### Computed shear modulus and Poisson's ratio for crystals that contain tin

We calculated the shear modulus and Poisson's ratio of 11 crystals that contain tin with PET-OMat-S in UPET 0.3.1. The results are collected in the table.

```
crystal         structure  shear modulus (GPa)  Poisson's ratio
NiAgSn8              C222                   12            0.374
MnCuAgSnSe4           I-4                   16            0.357
In3Cu2Au2Sn          Pmm2                   21            0.358
InAg6Sn              Pmm2                   15            0.400
SnAs            rock salt                   39            0.254
GeSn3C2                Cm                   47            0.251
Nb3Ru3Si2GeSn          Pm                   55            0.344
BeSnSe2              R-3m                   14            0.392
Cd2Cu3AgSn2Se8         C2                   18            0.343
Li2CuSn             F-43m                   32            0.251
Si10GeSn8C             P1                   34            0.266
```

As a tendency, the shear modulus is lower for the crystals with a higher Poisson's ratio. Nb3Ru3Si2GeSn does not follow this tendency: its Poisson's ratio is higher than that of Li2CuSn (0.344 compared with 0.251), yet its shear modulus is higher (55 GPa compared with 32 GPa). NiAgSn8 and InAg6Sn form another exception. Although InAg6Sn has the higher Poisson's ratio of the two, at 0.400 compared with 0.374, its shear modulus of 15 GPa is higher than the 12 GPa of NiAgSn8.